## Computed densities of states near the Fermi level for crystals that contain ruthenium

The table reports densities of states near the Fermi level for 12 crystals that contain ruthenium. These values were not measured but calculated, with r2SCAN+rVV10 in VASP. The calculations were carried out on structures that had already been relaxed with PBE. It should be kept in mind that the mean atomic mass follows from the formula and is not a calculated result. These calculations leave open whether every crystal listed can actually be prepared. Some of them exist only on paper.

| crystal | structure | mean atomic mass (u) | DOS within 0.2 eV of the Fermi level (states/eV per atom) |
|---|---|---|---|
| TiTa3Ru4 | Cmmm | 124 | 0.88 |
| AgPtRu3 | R3m | 121 | 1.07 |
| HfRuC | P-62m | 97 | 0.45 |
| Ru6SiGe | P4/mmm | 88 | 1.12 |
| HfRuPb2O6 | C2/m | 79 | 0.30 |
| RuBiO3 | R3c | 72 | 0.64 |
| RuBiO3 | R3m | 72 | 0.33 |
| MgRuAs2 | R3m | 69 | 0.88 |
| ZrRuC | P-62m | 68 | 0.47 |
| Ru2MoSi4Ge2 | Cm | 62 | 0.33 |
| BaSrHfRuO6 | F-43m | 60 | 0.27 |
| MgRuO3 | R-3 | 35 | 0.27 |

In most cases, the mean atomic mass is higher where the density of states near the Fermi level is higher. One deviation is seen for ZrRuC compared with HfRuPb2O6: the density of states near the Fermi level is higher for ZrRuC (0.47 states/eV per atom) than for HfRuPb2O6 (0.30 states/eV per atom), whereas the mean atomic mass of ZrRuC (68 u) is lower than that of HfRuPb2O6 (79 u). Averaged over the 5 crystals that contain oxygen, the density of states near the Fermi level is 0.36 states/eV per atom. For the other crystals, the average is 0.74 states/eV per atom.